**Table of distance to the site's neighbours and change in volume per atom: point defects in crystals that contain gallium**

The table gives distance to the site's neighbours and change in volume per atom for 9 point defects in crystals that contain gallium, calculated with PBEsol in the unnamed code.

| crystal | crystal structure | defect | mean distance to neighbours (Å) | change in volume (%) |
|---|---|---|---|---|
| GaAlN2 | P3m1 | 8.33% Zn | 2.01 | 0.50 |
| MnGa2Se4 | I-4 | 25% Ge | 2.52 | 0.35 |
| AlGa7As8 | Pm | N-doped, cell of 32 atoms | 2.04 | -4.03 |
| GaAlSb2 | I-42d | Ti-doped, cell of 40 atoms | 2.69 | 0.36 |
| GaAl3As4 | C2/m | 6.25% Se, −1.2% biaxial strain in the (11-20) plane | 2.71 | 0.10 |
| GaInAsP | Cm | 12.5% Hf | 2.56 | 0.18 |
| Ga5InBAs7 | R3m | 5% Be | 2.27 | -1.26 |
| Ga3InAs4 | R3m | Sn-doped, cell of 48 atoms | 2.59 | 0.97 |
| SrGa2Te4 | Cccm | Ag-doped, cell of 28 atoms | 3.58 | -2.29 |

Of all entries, Ag-doped SrGa2Te4 has the largest distance to the site's neighbours (3.58 Å) and GaAlN2 with 8.33% Zn the smallest (2.01 Å). No clear link between change in volume per atom and distance to the site's neighbours appears here.